Below, 7 crystals of space group R3m are listed together with their density and volume per atom. All values were obtained from calculations with SevenNet-0 in SevenNet.

| crystal | density (g/cm³) | volume per atom (Å³) |
|---|---|---|
| GaInSb2 | 5.3 | 33.274 |
| GaAgSbCl | 4.8 | 29.029 |
| Si3Ge4Sn | 4.4 | 23.544 |
| GaInAs2 | 5.2 | 26.756 |
| Al2InBSb4 | 4.9 | 28.228 |
| GaInBi2 | 6.8 | 36.881 |
| Al8Sb4AsP3 | 3.6 | 25.229 |

With 6.8 g/cm³, the density of GaInBi2 is the highest in the table. That of Al8Sb4AsP3, 3.6 g/cm³, is the lowest. Crystals with a larger volume per atom tend to have a higher density as well. The tendency is not followed by GaAgSbCl and GaInAs2. Although the volume per atom of GaAgSbCl is larger (29.029 Å³ against 26.756 Å³), its density is lower than that of GaInAs2 (4.8 g/cm³ against 5.2 g/cm³). The density of a crystal equals its mean atomic mass divided by its volume per atom. If these are given in u and Å³, multiplication by 1.6605 converts the result to g/cm³. For the 4 crystals that contain indium, the mean density amounts to 5.5 g/cm³. For all others it is 4.3 g/cm³.